Density, formation energy and mean nearest-neighbour distance for crystals that contain selenium, as calculated

For 11 crystals that contain selenium, the table gives the density, formation energy and mean nearest-neighbour distance. These are calculated values, obtained with PET-OMat-S in UPET. The mean atomic mass is not a result of the calculations. It follows directly from the formula of each crystal.

| crystal | mean atomic mass (u) | density (g/cm³) | formation energy (eV/atom) | mean nearest-neighbour distance (Å) |
|---|---|---|---|---|
| Hg3PtTeSe3 (P4/mmm) | 145 | 10.163 | 0.029 | 2.85 |
| Pd6Te5Se (R32) | 113 | 8.724 | -0.346 | 2.78 |
| Pd6TeSe5 (R32) | 97 | 8.320 | -0.275 | 2.65 |
| Sn2Pb3Te4Se (R3m) | 145 | 7.222 | -0.394 | 3.19 |
| Cd3TeSe2 (P-3m1) | 104 | 6.791 | -0.404 | 2.91 |
| Co2GeSeS2 (P2_1) | 56 | 6.297 | -0.362 | 2.27 |
| Zn5Se4S (R3m) | 67 | 4.889 | -0.726 | 2.44 |
| CaCuGeSe3 (P-6) | 69 | 4.765 | -0.514 | 2.57 |
| Zn3SeS2 (P31m) | 57 | 4.404 | -0.774 | 2.38 |
| Zn5SeS4 (Cm) | 53 | 4.255 | -0.793 | 2.37 |
| Li6Sb2Se5S (P1) | 51 | 3.672 | -0.877 | 2.55 |

If we compare two crystals, the one with the higher mean atomic mass will in most cases also have the larger mean nearest-neighbour distance. Co2GeSeS2 and Li6Sb2Se5S go against the tendency. Although the mean atomic mass of Co2GeSeS2 is higher (56 u versus 51 u), its mean nearest-neighbour distance is smaller than that of Li6Sb2Se5S (2.27 Å versus 2.55 Å). The mean nearest-neighbour distance is largest for Sn2Pb3Te4Se, at 3.19 Å, and smallest for Co2GeSeS2, at 2.27 Å.